For 10 crystals of three elements, the band gaps were calculated with mBJ, using VASP, and are collected in the table. Before these calculations, the structures were relaxed with r2SCAN. Unlike the other columns, the mean atomic mass follows from the formula alone.

```
crystal      structure  mean atomic mass (u)  band gap (eV)
HfSiO4              P2                    45          6.929
TiCoSb    half-Heusler                    76          1.026
ScPdAs    half-Heusler                    75          0.520
MgZnTe2             Cm                    86          2.809
MgSnS3              Cm                    48          1.470
La3AlO6         Cmc2_1                    54          4.862
InHO2           Pmn2_1                    37          3.923
Na4HgAs2          R-3m                    63          1.672
Cs2SnI6          Fm-3m                   127          0.804
Ge3SnTe4          Pmmm                   106          0.000
```

The band gap is largest for HfSiO4 and smallest for Ge3SnTe4, with values of 6.929 eV and 0.000 eV respectively. Where the band gap is larger, the mean atomic mass is usually lower. An exception is seen for MgZnTe2 and ScPdAs: MgZnTe2 has the larger band gap of the two (2.809 eV against 0.520 eV), yet its mean atomic mass is higher (86 u against 75 u). The mean band gap is 5.238 eV for the 3 crystals that contain oxygen and 1.186 eV for all others.